# Calculated maximum gap near the Fermi level and maximum atomic spin moment of point defects in crystals that contain oxygen

The table lists the maximum gap near the Fermi level and maximum atomic spin moment of 9 point defects in crystals that contain oxygen, as calculated with PBEsol+D3(BJ) in SIESTA. Prior to these calculations, all structures were relaxed with PBEsol.

<table>
<tr><th>crystal</th><th>crystal structure</th><th>defect</th><th>max. gap near the Fermi level (eV)</th><th>max. spin moment of an atom (μB)</th></tr>
<tr><td>NaClO3</td><td>P2_1/m</td><td>Se-doped, cell of 30 atoms</td><td>4.21</td><td>0.3</td></tr>
<tr><td>MgO</td><td>rock salt</td><td>H interstitial, cell of 55 atoms</td><td>2.21</td><td>0.3</td></tr>
<tr><td>Mg2ZnO3</td><td>Immm</td><td>N-doped, cell of 30 atoms</td><td>2.44</td><td>0.4</td></tr>
<tr><td>MgZnO2</td><td>C2</td><td>Mg vacancy (site 2 of 3), cell of 35 atoms</td><td>1.63</td><td>0.5</td></tr>
<tr><td>SrSnO3</td><td>Imma</td><td>Sn vacancy, cell of 29 atoms</td><td>2.25</td><td>0.5</td></tr>
<tr><td>SiGeO4</td><td>P2_1</td><td>F interstitial, cell of 25 atoms</td><td>3.17</td><td>0.6</td></tr>
<tr><td>LiAlO2</td><td>R-3m</td><td>N-doped, −0.75% biaxial strain in the (0001) plane, cell of 28 atoms</td><td>5.50</td><td>0.7</td></tr>
<tr><td>ZnCdSiO4</td><td>I2_12_12_1</td><td>N-doped, cell of 28 atoms</td><td>0.91</td><td>0.7</td></tr>
<tr><td>NaHO</td><td>Pbcm</td><td>H vacancy, cell of 23 atoms</td><td>2.93</td><td>0.8</td></tr>
</table>

The largest maximum gap near the Fermi level in the table is found for N-doped LiAlO2 (5.50 eV), the smallest for N-doped ZnCdSiO4 (0.91 eV). No consistent trend of the maximum atomic spin moment with the maximum gap near the Fermi level could be identified in the table. A mean maximum gap near the Fermi level of 1.66 eV is found for the 3 crystals that contain zinc, compared with 3.38 eV for the rest.